The table below contains 13 crystals of space group R3m. For each of them it gives the density, Fermi velocity and volume per atom, which were calculated with PBEsol using GPAW 26.7.0.

```
crystal,density (g/cm³),mean Fermi velocity (×10⁵ m/s),volume per atom (Å³)
Ta2GaC,13.14,5.422,14.0
NbWSiC,9.83,4.072,13.4
InTe3,7.04,5.674,29.3
CuSbS2,4.86,4.783,21.3
Nb2GaC,7.87,4.811,14.1
PtPbTeS,9.92,6.991,23.5
TaGaGeC,8.49,4.420,16.4
TaNbC,11.47,3.761,13.8
InAgSeS,6.81,4.045,20.4
SrZnGaPt,7.80,6.129,22.2
BSbAsP,4.88,6.244,20.3
ScNbCS,5.44,3.235,13.9
V2GaC,6.53,3.233,11.7
```

Looking at the Fermi velocity and the volume per atom side by side, the two tend to rise together. Not every pair follows the trend. Ta2GaC, whose Fermi velocity is higher than that of InAgSeS (5.422 ×10⁵ m/s versus 4.045 ×10⁵ m/s), has a volume per atom of 14.0 Å³, which is smaller than the 20.4 Å³ found for InAgSeS. Although CuSbS2 and Nb2GaC are almost equal in Fermi velocity (4.783 ×10⁵ m/s against 4.811 ×10⁵ m/s), the volume per atom of CuSbS2 is 21.3 Å³ and that of Nb2GaC is 14.1 Å³. The series V2GaC 3.233 ×10⁵ m/s, Nb2GaC 4.811 ×10⁵ m/s, Ta2GaC 5.422 ×10⁵ m/s replaces one element by the next heavier member of its group each time. The Fermi velocity increases at each step.